# Calculated longitudinal speed of sound and Debye temperature of crystals of space group P2/m

Below are 18 crystals of space group P2/m. Their longitudinal speed of sound and Debye temperature come from MACE-MPA-0 calculations run in MACE 0.3.16. The mean atomic mass is not a calculated result. It follows directly from the formula.

| crystal | longitudinal speed of sound (km/s) | mean atomic mass (u) | elastic Debye temperature (K) |
|---|---|---|---|
| Pd5PtSn8 | 3.6 | 120 | 191 |
| In2NiAg | 3.8 | 99 | 237 |
| Co3CuTe4 | 3.9 | 94 | 251 |
| InCu2BiO4 | 4.4 | 64 | 269 |
| MnFe2Ni3 | 5.8 | 57 | 473 |
| Co4Ni8PdPt | 5.8 | 72 | 455 |
| Hf2TiWN4 | 5.8 | 81 | 441 |
| HfZn4SnO8 | 5.8 | 49 | 424 |
| Hf2TiCrN4 | 5.9 | 64 | 481 |
| TiNbMo2 | 5.9 | 83 | 361 |
| NbMo3 | 6.6 | 95 | 423 |
| Mg4HfSnO8 | 6.8 | 37 | 563 |
| GeSn3O8 | 6.9 | 46 | 549 |
| TiCr2MoN4 | 6.9 | 38 | 540 |
| TiAl8CoNi4 | 7.0 | 40 | 541 |
| Zr2HfNbO8 | 7.2 | 48 | 539 |
| TiNbV2O8 | 7.5 | 31 | 552 |
| MnRhP4 | 7.6 | 47 | 606 |

The Debye temperature ranges from 191 K for Pd5PtSn8 up to 606 K for MnRhP4. As a tendency, the crystals with the higher Debye temperatures are those with the lower mean atomic masses, with some exceptions. One case against the tendency: MnRhP4 has a Debye temperature of 606 K and TiCr2MoN4 one of 540 K, but the mean atomic mass of MnRhP4 (47 u) is higher than that of TiCr2MoN4 (38 u). HfZn4SnO8 and NbMo3 have nearly the same Debye temperature, 424 K and 423 K, yet their mean atomic masses clearly differ: 49 u and 95 u.